# Project table of crystals of space group Pmmm that contain nickel with lattice parameter b, degree of spin polarisation near the Fermi level, lattice parameter a and net spin moment per atom

The table below lists the lattice parameter b, degree of spin polarisation near the Fermi level, lattice parameter a and net spin moment per atom of 6 crystals of space group Pmmm that contain nickel, all calculated with LDA in SIESTA.

```
crystal     b (Å)  degree of spin polarisation (%)  a (Å)  net moment per atom (μB)
TaCoNiRu   3.6953                                2   3.63                       0.1
CoNiPd2    3.5678                               69   2.62                       0.8
Fe2Ni3Au3  3.8256                               76   3.71                       1.0
FeNiPdPt   3.7488                               57   3.59                       1.1
Fe2Ni3Pt3  3.7142                               59   3.69                       1.1
Fe2Co3Ni3  3.4777                               30   3.43                       1.4
```

Where the lattice parameter b is larger, the lattice parameter a is usually larger too. For CoNiPd2 and Fe2Co3Ni3 the rule breaks down. The lattice parameter b is 3.5678 Å for CoNiPd2 and 3.4777 Å for Fe2Co3Ni3, while the lattice parameter a is 2.62 Å for CoNiPd2 and 3.43 Å for Fe2Co3Ni3, so the lattice parameter a of CoNiPd2 is smaller.

Of all the entries, Fe2Ni3Au3 has the largest lattice parameter b, at 3.8256 Å, and Fe2Co3Ni3 has the smallest, at 3.4777 Å. For the 3 entries that contain cobalt, the mean lattice parameter b comes to 3.5803 Å. For all other entries it is 3.7629 Å.